# Calculated densities of states near the Fermi level of crystals that contain niobium

Table contents: densities of states near the Fermi level of 9 crystals that contain niobium, from PBE calculations performed with FLEUR. Input structures were relaxed with r2SCAN in a separate step. Mean atomic mass is determined by the formula and was not computed.

\begin{tabular}{lrrr}
\hline
crystal & structure & DOS within 0.2 eV of the Fermi level (states/eV per atom) & mean atomic mass (u) \\
\hline
TiNbRuN3 & P3m1 & 0.353 & 47.3 \\
Ti3NbSi2Ge2 & Pmmm & 0.607 & 54.7 \\
TiTaNb2C4 & P2/m & 0.353 & 57.8 \\
HfTiNbN3 & P3m1 & 0.385 & 60.2 \\
Hf2NbO6 & P-3m1 & 0.683 & 60.7 \\
Hf2Nb3C2N3 & Imm2 & 0.413 & 70.2 \\
Ta4Nb2N3 & Cm & 0.371 & 105.7 \\
NbPt2Mo5 & P-4m2 & 1.114 & 120.4 \\
Ta5Nb & P2/m & 1.331 & 166.3 \\
\hline
\end{tabular}

Mean density of states near the Fermi level: 0.381 states/eV per atom for the 4 crystals that contain nitrogen, 0.818 states/eV per atom for the rest. In most cases the mean atomic mass is higher where the density of states near the Fermi level is higher. Compared with Ta4Nb2N3, Ti3NbSi2Ge2 has a higher density of states near the Fermi level (0.607 states/eV per atom against 0.371 states/eV per atom), while its mean atomic mass is lower (54.7 u against 105.7 u).